The table lists the electron–phonon coupling constant, longitudinal speed of sound and bulk modulus of 17 crystals that contain vanadium. All values were calculated with PBEsol in the unnamed plane-wave code.

| crystal | structure | electron–phonon coupling λ | longitudinal speed of sound (km/s) | bulk modulus (GPa) |
|---|---|---|---|---|
| VW2CN2 | Amm2 | 0.35 | 7.37 | 381.67 |
| Nb2V2CN3 | P3m1 | 0.53 | 9.12 | 324.50 |
| Nb4VC2N3 | P-6m2 | 0.40 | 8.47 | 316.66 |
| Ta2VCN2 | Amm2 | 0.27 | 6.88 | 311.38 |
| TiVC2 | P4/mmm | 0.69 | 10.32 | 296.35 |
| HfV2C3 | P-3m1 | 0.79 | 8.02 | 292.95 |
| Ta2VMoC2 | P3m1 | 0.34 | 6.12 | 262.49 |
| Ta2V2CN | P3m1 | 0.37 | 6.17 | 254.79 |
| TaVC | P3m1 | 0.16 | 6.15 | 249.27 |
| ZrVN | P4/nmm | 0.33 | 7.80 | 233.43 |
| V3Ni | Pm-3n | 0.78 | 7.05 | 218.46 |
| TaVMoP3 | P3m1 | 0.26 | 6.92 | 212.19 |
| ZrV2C | Cmcm | 0.33 | 7.25 | 206.56 |
| Ta5V | Cmmm | 1.02 | 4.31 | 204.81 |
| V2GaC | R3m | 0.22 | 7.51 | 189.75 |
| V5Al | Cmmm | 0.77 | 6.72 | 178.68 |
| Ti2VSi4Ge2 | C222 | 0.22 | 7.79 | 154.29 |

There is no clear tendency linking the electron–phonon coupling constant to the bulk modulus here. The electron–phonon coupling constant is largest for Ta5V (1.02). It is smallest for TaVC (0.16).